# Density of states near the Fermi level and surface energy of films with (111) faces

This table holds calculated density of states near the Fermi level and surface energy for 10 films with (111) faces. The method was LDA, and the program GPAW 26.7.0.

<table>
<tr><th>crystal</th><th>crystal structure</th><th>film</th><th>DOS within 0.2 eV of the Fermi level (states/eV per atom)</th><th>surface energy (J/m²)</th></tr>
<tr><td>In(111)</td><td>fcc</td><td>10.7 Å</td><td>0.393</td><td>0.438</td></tr>
<tr><td>Li3Sb(111)</td><td>Cu3Au type</td><td>7.1 Å</td><td>0.455</td><td>0.502</td></tr>
<tr><td>Mg3Cd(111)</td><td>Cu3Au type</td><td>10.0 Å</td><td>0.463</td><td>0.637</td></tr>
<tr><td>Al3Co(111)</td><td>Cu3Au type</td><td>10.8 Å</td><td>0.468</td><td>0.990</td></tr>
<tr><td>NiSi2(111)</td><td>fluorite</td><td>15.5 Å</td><td>0.324</td><td>1.274</td></tr>
<tr><td>Al2Ru(111)</td><td>antifluorite</td><td>13.3 Å</td><td>0.393</td><td>1.512</td></tr>
<tr><td>CoSi2(111)</td><td>fluorite</td><td>6.1 Å</td><td>0.556</td><td>1.735</td></tr>
<tr><td>MnPt3(111)</td><td>Cu3Au type</td><td>4.4 Å</td><td>1.219</td><td>2.169</td></tr>
<tr><td>Ni(111)</td><td>fcc</td><td>17.8 Å</td><td>1.682</td><td>2.520</td></tr>
<tr><td>Nb(111)</td><td>bcc</td><td>4.7 Å</td><td>0.884</td><td>2.757</td></tr>
</table>

Of all entries, Ni(111) has the highest density of states near the Fermi level (1.682 states/eV per atom) and NiSi2(111) the lowest (0.324 states/eV per atom). A higher surface energy mostly goes together with a higher density of states near the Fermi level in this table. One departure from this concerns NiSi2(111) and Li3Sb(111). Although the surface energy of NiSi2(111) is higher, at 1.274 J/m² against 0.502 J/m², its density of states near the Fermi level is lower, at 0.324 states/eV per atom against 0.455 states/eV per atom.